Calculations with r2SCANh in the unnamed plane-wave code supplied the minimum direct gaps of the 12 crystals that contain zirconium shown in the table. The calculations start from structures that had already been relaxed with PBEsol. The mean atomic mass is determined by the formula and is independent of the calculations.

| crystal | minimum direct gap (eV) | mean atomic mass (u) |
|---|---|---|
| BaCaZr2O6 (I-42m) | 5.16 | 45.59 |
| ZrTiPb2O6 (Pmm2) | 3.46 | 64.95 |
| SrZrSeO2 (P4/mmm) | 3.38 | 57.96 |
| SrZrSO2 (P4/mmm) | 3.58 | 48.58 |
| ZrS2 (P2_1/c) | 1.74 | 51.78 |
| ZrSiGe2O6 (Pmm2) | 3.33 | 36.06 |
| Zr2Pb3S7 (I4/mmm) | 1.82 | 85.71 |
| SrZrTeO2 (P4/mmm) | 2.87 | 67.69 |
| ZrO2 (P2_1/c) | 5.07 | 41.07 |
| Ba2ZrTiO6 (Amm2) | 4.45 | 50.97 |
| ZrSe2 (P2_1/c) | 1.33 | 83.06 |
| ZrHfGe2O6 (Pmm2) | 2.84 | 51.10 |

BaCaZr2O6 shows the largest minimum direct gap in the table (5.16 eV), while ZrSe2 shows the smallest minimum direct gap (1.33 eV). In most pairs of crystals, the one whose minimum direct gap is larger has the lower mean atomic mass. Take Ba2ZrTiO6 and ZrSiGe2O6. The minimum direct gap of Ba2ZrTiO6 is larger, 4.45 eV against 3.33 eV, but its mean atomic mass, 50.97 u, is higher than that of ZrSiGe2O6, 36.06 u. The tendency is also broken by ZrTiPb2O6 and ZrHfGe2O6, since the larger minimum direct gap belongs to ZrTiPb2O6 (3.46 eV, against 2.84 eV for ZrHfGe2O6) while ZrTiPb2O6 has the higher mean atomic mass (64.95 u, against 51.10 u). The 9 crystals that contain oxygen have a mean minimum direct gap of 3.79 eV. For the others, the mean is 1.63 eV.